Band gap and effective electron mass for a set of crystals that contain gallium

We calculated the band gap and effective electron mass of 13 crystals that contain gallium with RPBE in SIESTA, and the table summarizes the results. We took the structures as relaxed with PBE and did not relax them again. The mean atomic mass is included for reference. It is fixed by the formula, not computed.

\begin{tabular}{lrrr}
\hline
crystal & band gap (eV) & electron mass (mₑ) & mean atomic mass (u) \\
\hline
LuAl2GaO6 (R3) & 3.7 & 0.36 & 39.47 \\
ScGaO3 (C2/m) & 3.4 & 0.46 & 32.54 \\
Al3Ga2BN6 (P3m1) & 3.0 & 0.29 & 26.27 \\
Al2GaInO6 (Cm) & 2.3 & 0.30 & 33.45 \\
Al4GaAs5 (Imm2) & 1.6 & 0.10 & 55.23 \\
Ga2B2PN3 (Cm) & 1.2 & 0.33 & 29.26 \\
Al2Ga5N7 (R-3m) & 1.1 & 0.30 & 35.76 \\
Ga3InN4 (P3m1) & 0.7 & 0.11 & 47.50 \\
GaTlSe2 (I4/mcm) & 0.7 & 0.35 & 108.01 \\
Al2GaIn3N6 (P3m1) & 0.5 & 0.11 & 46.02 \\
Ga10SbAsP8 (Pm) & 0.5 & 0.11 & 57.09 \\
Al4Ga4As5PN2 (Cm) & 0.5 & 0.10 & 51.28 \\
Ga2In3As2P3 (Imm2) & 0.4 & 0.04 & 72.67 \\
\hline
\end{tabular}

Looking at the effective electron mass column, the largest value is 0.46 mₑ for ScGaO3 and the smallest is 0.04 mₑ for Ga2In3As2P3. The band gap and the effective electron mass tend to go together in this table: a larger band gap usually comes with a larger effective electron mass. Al3Ga2BN6 and GaTlSe2 go against this trend. Al3Ga2BN6 has the larger band gap of the two (3.0 eV against 0.7 eV), yet its effective electron mass (0.29 mₑ) is smaller than that of GaTlSe2 (0.35 mₑ). If we separate out the 4 crystals that contain arsenic, their mean effective electron mass comes to 0.09 mₑ, against 0.29 mₑ for the rest.